## Table of elastic constant C33, elastic constant C13 and minimum optical phonon frequency for crystals of three elements

For 18 crystals of three elements, the elastic constant C33, elastic constant C13 and minimum optical phonon frequency were calculated with PET-MAD-S 1.6 using UPET 0.3.1. The results are collected in the following table.

\begin{tabular}{lrrrr}
\hline
crystal & structure & C33 (GPa) & C13 (GPa) & min. optical phonon at Γ (cm⁻¹) \\
\hline
Ta2Nb3N5 & P-6m2 & 717.93 & 112.71 & 86.5 \\
TaSi7C8 & R3m & 495.38 & 72.59 & 72.0 \\
Si7SnC8 & P3m1 & 484.80 & 59.64 & 78.1 \\
Ta3MoC2 & P3m1 & 450.15 & 164.80 & 49.9 \\
Hf3Ti4N7 & R-3m & 391.30 & 174.20 & 74.2 \\
HfSiC2 & R3m & 334.83 & 92.21 & 145.3 \\
Ta2W2Mo & I4mm & 279.55 & 137.92 & 88.5 \\
Si7Ge2Sn & R3m & 159.26 & 38.14 & 49.3 \\
In2CuAu & P-3m1 & 135.74 & 59.74 & 79.7 \\
Mg2PbP2 & P-4m2 & 112.81 & 32.74 & 79.7 \\
GaIn4As5 & I-4 & 80.53 & 44.75 & 65.0 \\
ZrSnS4 & P-4m2 & 73.27 & 42.07 & 68.5 \\
HfZnF6 & R-3 & 70.15 & 16.55 & 89.9 \\
Mg3Hg2S5 & I-4m2 & 68.22 & 50.58 & 24.8 \\
Pd2NCl & P4\_2 & 48.08 & 33.17 & 25.9 \\
TiAg4S4 & I-42m & 45.92 & 32.77 & 18.1 \\
K6BiSb & P-6m2 & 26.12 & 4.00 & 35.8 \\
K5AgTe3 & P-62m & 18.28 & 0.14 & 34.1 \\
\hline
\end{tabular}

The elastic constant C33 ranges from 18.28 GPa for K5AgTe3 to 717.93 GPa for Ta2Nb3N5. The elastic constant C13 and the elastic constant C33 show a broad tendency to go together. Crystals with a higher elastic constant C13 mostly also have a higher elastic constant C33. Against this tendency, Ta2W2Mo has a higher elastic constant C13 than Si7SnC8 (137.92 GPa and 59.64 GPa) but a lower elastic constant C33 (279.55 GPa and 484.80 GPa). With an elastic constant C13 of 59.64 GPa, Si7SnC8 is nearly matched by In2CuAu (59.74 GPa) in this respect, yet the elastic constant C33 differs markedly, being 484.80 GPa for Si7SnC8 and 135.74 GPa for In2CuAu.